**A table of crystals of space group I4/mmm with formation energy and minimum optical phonon frequency**

We ran PBE in VASP on 9 crystals of space group I4/mmm. What came out is the formation energy and minimum optical phonon frequency you see in the table.

| crystal | formation energy (eV/atom) | min. optical phonon at Γ (cm⁻¹) |
|---|---|---|
| Ba2HfO4 | -3.148 | 82.84 |
| Sc4GaN5 | -1.499 | -60.42 |
| Cs2InCuBr6 | -1.211 | -46.72 |
| Na2HgO2 | -1.080 | 106.04 |
| ZnIr2B2 | -0.299 | 130.15 |
| Al3Mo2 | -0.099 | 135.40 |
| NiCu2 | 0.016 | 154.61 |
| PdIr2 | 0.091 | 118.45 |
| Ni3Os | 0.118 | 168.08 |

Which crystal has the highest formation energy? That's Ni3Os, at 0.118 eV/atom. The lowest belongs to Ba2HfO4, at -3.148 eV/atom. Put the formation energy next to the minimum optical phonon frequency. Mostly, when one goes up, so does the other. Here's an exception. The formation energy of PdIr2, 0.091 eV/atom, is higher than the -0.099 eV/atom of Al3Mo2. Even so, the minimum optical phonon frequency of PdIr2 is lower: 118.45 cm⁻¹, where Al3Mo2 has 135.40 cm⁻¹.

A quick word on the phonon table. We write imaginary frequencies as negative numbers. If you see one, the structure is not stable as it stands.